Results for crystals that contain copper: minimum optical phonon frequency and maximum atomic spin moment

We calculated the minimum optical phonon frequency and maximum atomic spin moment of 7 crystals that contain copper with PBEsol, using GPAW, and collect the values below.

| crystal | min. optical phonon at Γ (cm⁻¹) | max. spin moment of an atom (μB) |
|---|---|---|
| TiCu2Au (P4/mmm) | 126.7 | 0.3 |
| NiCu2Ru (P4/mmm) | 162.7 | 0.7 |
| AlCoCu (Pmmm) | 114.2 | 1.7 |
| AlCoCuIr (F-43m) | 166.4 | 0.9 |
| ZnCuO2 (P3m1) | 75.5 | 0.5 |
| CoCu (P-3m1) | 92.1 | 1.6 |
| Cu2Ru (antifluorite) | 178.9 | 1.3 |

The minimum optical phonon frequency is highest for Cu2Ru at 178.9 cm⁻¹ and lowest for ZnCuO2 at 75.5 cm⁻¹. We find no clear link between the minimum optical phonon frequency and the maximum atomic spin moment for this set of crystals.